# Formation energy and volume per atom for a set of crystals that contain phosphorus

Below are the formation energy and volume per atom of 16 crystals that contain phosphorus, all calculated in MACE at the MACE-MPA-0 level.

| crystal | structure | formation energy (eV/atom) | volume per atom (Å³) |
|---|---|---|---|
| Cd4Cu4AsP3 | P-43m | 0.091 | 18.8 |
| Ga4SbP3 | P-43m | −0.312 | 22.9 |
| Ni4P3S5 | R3 | −0.342 | 14.6 |
| AlGaIn2P4 | R3m | −0.348 | 23.7 |
| Al3GaIn2P6 | Cm | −0.446 | 22.6 |
| Al2InP3 | Cmc2_1 | −0.489 | 22.6 |
| TaW2MoP4 | P-6m2 | −0.579 | 14.5 |
| MgZnPI | Pmm2 | −0.597 | 28.7 |
| Al8P7N | R3m | −0.620 | 19.4 |
| YPbPTe | P4/mmm | −0.731 | 28.9 |
| TaNbAsP | Pc | −0.734 | 16.5 |
| BaPd2SbP | P4mm | −0.765 | 23.6 |
| Mg2PCl | R3m | −0.884 | 25.4 |
| Al2PN | Pmc2_1 | −0.921 | 14.9 |
| Y3SbP2 | Immm | −1.430 | 25.1 |
| Li2BiPO6 | R3 | −1.742 | 10.8 |

Cd4Cu4AsP3 has the highest formation energy in the table, 0.091 eV/atom, and Li2BiPO6 the lowest, −1.742 eV/atom. These data show no clear trend of volume per atom with formation energy. Ni4P3S5 and AlGaIn2P4 almost match in formation energy (−0.342 eV/atom against −0.348 eV/atom). Their volumes per atom, 14.6 Å³ and 23.7 Å³, do not.